Listed below are 11 films with (11-20) faces with their work function and density of states near the Fermi level. These are calculated values, obtained with PBEsol in GPAW. All structures had first been relaxed with PBE, and the calculations were made on those.

```json
[
  {"crystal": "HfGa(11-20)", "crystal structure": "WC type", "film": "9.4 Å", "work function (eV)": 3.25, "DOS within 0.2 eV of the Fermi level (states/eV per atom)": 0.854},
  {"crystal": "SrCaGe4(11-20)", "crystal structure": "–", "film": "8 Å, Ca at the surface", "work function (eV)": 4.05, "DOS within 0.2 eV of the Fermi level (states/eV per atom)": 0.387},
  {"crystal": "VN(11-20)", "crystal structure": "WC type", "film": "4.1 Å", "work function (eV)": 4.05, "DOS within 0.2 eV of the Fermi level (states/eV per atom)": 1.059},
  {"crystal": "CdHg(11-20)", "crystal structure": "R-3m", "film": "14.2 Å", "work function (eV)": 4.13, "DOS within 0.2 eV of the Fermi level (states/eV per atom)": 0.385},
  {"crystal": "Al(11-20)", "crystal structure": "hcp", "film": "4.3 Å", "work function (eV)": 4.20, "DOS within 0.2 eV of the Fermi level (states/eV per atom)": 0.441},
  {"crystal": "MoN(11-20)", "crystal structure": "WC type", "film": "4.3 Å", "work function (eV)": 4.20, "DOS within 0.2 eV of the Fermi level (states/eV per atom)": 0.746},
  {"crystal": "AlCo(11-20)", "crystal structure": "R-3m", "film": "6.8 Å", "work function (eV)": 4.22, "DOS within 0.2 eV of the Fermi level (states/eV per atom)": 1.057},
  {"crystal": "YGa2(11-20)", "crystal structure": "P6/mmm", "film": "6.3 Å", "work function (eV)": 4.24, "DOS within 0.2 eV of the Fermi level (states/eV per atom)": 0.824},
  {"crystal": "TaC(11-20)", "crystal structure": "P6_3/mmc", "film": "7.4 Å", "work function (eV)": 4.24, "DOS within 0.2 eV of the Fermi level (states/eV per atom)": 0.553},
  {"crystal": "WN(11-20)", "crystal structure": "WC type", "film": "10.0 Å", "work function (eV)": 4.53, "DOS within 0.2 eV of the Fermi level (states/eV per atom)": 0.446},
  {"crystal": "CoNiAs2(11-20)", "crystal structure": "P-3m1", "film": "9.0 Å", "work function (eV)": 5.04, "DOS within 0.2 eV of the Fermi level (states/eV per atom)": 0.616}
]
```

In the table, CoNiAs2(11-20) has the largest work function and HfGa(11-20) the smallest work function, with values of 5.04 eV and 3.25 eV respectively. There is no evident connection between the density of states near the Fermi level and the work function among these crystals.